Below you'll find band gap and effective electron mass for 8 crystals of four elements. These are calculated values. I used GPAW with RPBE. The structures were relaxed with LDA before these calculations. The mean atomic mass column comes straight from the formula, not from the calculations.

| crystal | structure | band gap (eV) | mean atomic mass (u) | electron mass (mₑ) |
|---|---|---|---|---|
| Mg2TiGeO6 | R3 | 3.367 | 27 | 1.46 |
| Al2In2SbAs3 | Pm | 0.641 | 79 | 0.06 |
| AlIn7As2P6 | Pm | 0.895 | 73 | 0.07 |
| K2SnAs2S6 | P-3 | 1.417 | 49 | 0.55 |
| MgZn2CdO4 | Pmm2 | 0.924 | 41 | 0.19 |
| K2SnBi2S6 | P-31m | 1.197 | 73 | 0.73 |
| In7BAs2P6 | Pm | 0.299 | 72 | 0.09 |
| GaIn7As2P6 | Pm | 0.704 | 76 | 0.06 |

There is a rough trend. A larger effective electron mass mostly comes with a larger band gap. It doesn't hold for every pair. In7BAs2P6 has an effective electron mass of 0.09 mₑ and GaIn7As2P6 one of 0.06 mₑ. Still, the band gap of In7BAs2P6 (0.299 eV) is smaller than that of GaIn7As2P6 (0.704 eV). I split the table. The 4 crystals that contain indium average 0.07 mₑ in effective electron mass. The remaining ones average 0.73 mₑ. With RPBE, band gaps usually come out smaller than the measured values.